# Calculated change in volume per atom, maximum atomic spin moment and distance to the site's neighbours for lead-doped crystals

For 14 lead-doped crystals, the table gives change in volume per atom, maximum atomic spin moment and distance to the site's neighbours. Everything in it was computed with PBEsol in the unnamed plane-wave code.

| crystal | crystal structure | defect | change in volume (%) | max. spin moment of an atom (μB) | mean distance to neighbours (Å) |
|---|---|---|---|---|---|
| SrCaSb | I4/mmm | Pb-doped, cell of 30 atoms | 0.2 | 0.03 | 3.37 |
| GdSb | rock salt | Pb-doped, cell of 32 atoms | 0.2 | 6.94 | 3.11 |
| MnPt3 | Cu3Au type | Pb-doped, cell of 32 atoms | 2.0 | 3.82 | 2.83 |
| Ga2S3 | Cc | Pb-doped, cell of 30 atoms | 3.4 | 0.24 | 2.70 |
| MnCo2Sn | Heusler | Pb-doped, cell of 32 atoms | 0.7 | 3.18 | 2.60 |
| Co | fcc | Pb-doped, cell of 27 atoms | 3.6 | 1.70 | 2.59 |
| Al2GaCo3 | P4/mmm | Pb-doped, cell of 24 atoms | 3.8 | 0.25 | 2.56 |
| NiO | R-3m | Pb-doped, cell of 28 atoms | 6.0 | 1.33 | 2.39 |
| ScN | zinc blende | Pb-doped, cell of 32 atoms | 2.0 | 0.13 | 2.34 |
| Lu3GaO6 | R-3 | Pb-doped, cell of 40 atoms | 3.8 | 0.15 | 2.27 |
| Cs4AgAu3O4 | Fmm2 | Pb-doped, cell of 36 atoms | 2.1 | 0.05 | 2.21 |
| SrAl4O7 | C2/c | Pb-doped, cell of 48 atoms | 2.7 | 0.23 | 2.20 |
| Ca2Co2O5 | Pbam | Pb-doped, cell of 36 atoms | 4.6 | 1.60 | 2.18 |
| GeNi2O4 | spinel | Pb-doped, cell of 28 atoms | 4.6 | 1.54 | 2.12 |

The distance to the site's neighbours ranges from 2.12 Å for Pb-doped GeNi2O4 up to 3.37 Å for Pb-doped SrCaSb. Crystals with a larger distance to the site's neighbours mostly have a smaller change in volume per atom, though not in every case. It doesn't hold for Pb-doped Al2GaCo3 and Pb-doped Cs4AgAu3O4. With 2.56 Å against 2.21 Å, Pb-doped Al2GaCo3 has the larger distance to the site's neighbours of the two, yet its change in volume per atom (3.8 %) is larger than that of Pb-doped Cs4AgAu3O4 (2.1 %). Taking the 6 crystals that contain oxygen as one group, their mean distance to the site's neighbours is 2.23 Å, while the other crystals average 2.76 Å.